## Calculated values of effective hole mass and volume per atom for crystals of space group C2/m

The table lists the effective hole mass and volume per atom of 13 crystals of space group C2/m, calculated with r2SCAN in VASP. No calculation was needed for the mean atomic mass, which followed from the formula.

```
crystal       hole mass (mₑ)  volume per atom (Å³)  mean atomic mass (u)
ZrSi2GeO8                1.5                 9.388                  29.0
YSc5N6                   0.4                12.009                  33.1
Li2YScS4                 0.8                19.113                  34.5
ZrGe3O8                  1.5                10.198                  36.4
Na2LaYO4                 1.5                14.917                  42.2
HfSi3S8                  0.5                18.243                  43.3
Y6Sc4GaInN12             0.5                13.201                  44.4
La2ScAlO6                1.5                12.079                  44.6
Y3Ga4N7                  0.6                12.072                  46.0
La2AlCu3O6               2.4                14.906                  49.3
TaSN                     1.1                19.523                  75.7
KHgS                     1.6                28.309                  90.6
KTl2Bi3S6                0.5                27.298                 105.6
```

Crystals with a larger volume per atom mostly had a higher mean atomic mass as well. Li2YScS4 (volume per atom 19.113 Å³, mean atomic mass 34.5 u) and Y3Ga4N7 (volume per atom 12.072 Å³, mean atomic mass 46.0 u) did not fit: the crystal with the larger volume per atom had the lower mean atomic mass. KHgS had the largest volume per atom, at 28.309 Å³, and ZrSi2GeO8 the smallest, at 9.388 Å³. The mean volume per atom was 22.497 Å³ for the 5 crystals that contain sulfur and 12.346 Å³ for all other entries. Not all of these crystals are necessarily obtainable in practice, and some are purely hypothetical. Calculations of this kind did not settle that question.